The values in the table were obtained from PET-MAD-S 1.6 calculations in UPET 0.3.1 and cover the defect formation energy and maximum shift of a host atom of 12 point defects in crystals that contain fluorine.

| crystal | crystal structure | defect | defect formation energy (eV) | max. shift of a host atom (Å) |
|---|---|---|---|---|
| TaTeF2 | P4/mmm | Ta vacancy, cell of 31 atoms | −1.363 | 0.94 |
| NbSF2 | P4/mmm | S interstitial, cell of 33 atoms | −1.167 | 0.71 |
| Cu2NF | P-4m2 | N vacancy, cell of 31 atoms | −1.926 | 0.42 |
| LiPtF6 | R-3 | F interstitial, cell of 33 atoms | 1.486 | 0.38 |
| Cd2NF | R-3m | Cd vacancy, cell of 27 atoms | 1.448 | 0.37 |
| Cs3TeF | Pm-3m | Te vacancy, cell of 34 atoms | 4.218 | 0.28 |
| RbAgF3 | cubic perovskite | Ag vacancy, cell of 34 atoms | 2.036 | 0.24 |
| ZrNbF6 | Fm-3m | Nb vacancy, cell of 31 atoms | −1.672 | 0.14 |
| Rb2AgPdF6 | I4/mmm | Rb vacancy, cell of 29 atoms | 4.100 | 0.11 |
| LuYSe2F2 | R-3m | Lu vacancy, cell of 23 atoms | 8.472 | 0.08 |
| Sr2AsF | P4/mmm | As vacancy, −3% biaxial strain in the (001) plane, cell of 31 atoms | 4.812 | 0.06 |
| RbWN2F | P4/mmm | Rb vacancy, cell of 29 atoms | 3.102 | 0.06 |

Crystals with a higher defect formation energy mostly had a smaller maximum shift of a host atom. Comparing the F interstitial in LiPtF6 with the Nb vacancy in ZrNbF6 went against the tendency: the defect formation energy of the F interstitial in LiPtF6 was higher (1.486 eV against −1.672 eV), yet its maximum shift of a host atom was larger (0.38 Å against 0.14 Å).